# Table of lattice parameter a, minimum optical phonon frequency and maximum zone-centre phonon frequency without LO shift for crystals of space group P3m1 that contain sulfur

UPET was used with PET-MAD-S 1.6+D3(BJ) to calculate lattice parameter a, minimum optical phonon frequency and maximum zone-centre phonon frequency without LO shift. The calculations cover 10 crystals of space group P3m1 that contain sulfur. The table below gives the results.

```
crystal      a (Å)  min. optical phonon at Γ (cm⁻¹)  max. phonon at Γ, no LO shift (cm⁻¹)
Al8Se7S      3.737                             17.3                                 456.5
CrWSe2S2     3.181                             20.8                                 449.4
Al3Ga5S8     3.579                             15.8                                 444.8
WMoTeS3      3.249                             22.4                                 432.6
ZrHfTi2S8    3.544                             20.2                                 379.1
GeSnSe3S     3.668                             25.8                                 341.9
Zr3TiSe4S4   3.679                             18.3                                 330.5
SnSeS        3.744                            141.4                                 322.7
Zn4Hg4Te5S3  4.250                             14.4                                 320.2
In8Te2Se5S   4.067                             11.6                                 256.3
```

The maximum zone-centre phonon frequency without LO shift and the lattice parameter a mostly move in opposite directions. Where the maximum zone-centre phonon frequency without LO shift is higher, the lattice parameter a is usually smaller. Al8Se7S and ZrHfTi2S8 are an example of an exception. Although the maximum zone-centre phonon frequency without LO shift of Al8Se7S is higher, at 456.5 cm⁻¹ against 379.1 cm⁻¹, its lattice parameter a is larger, at 3.737 Å against 3.544 Å. The lattice parameter a is largest for Zn4Hg4Te5S3 (4.250 Å) and smallest for CrWSe2S2 (3.181 Å).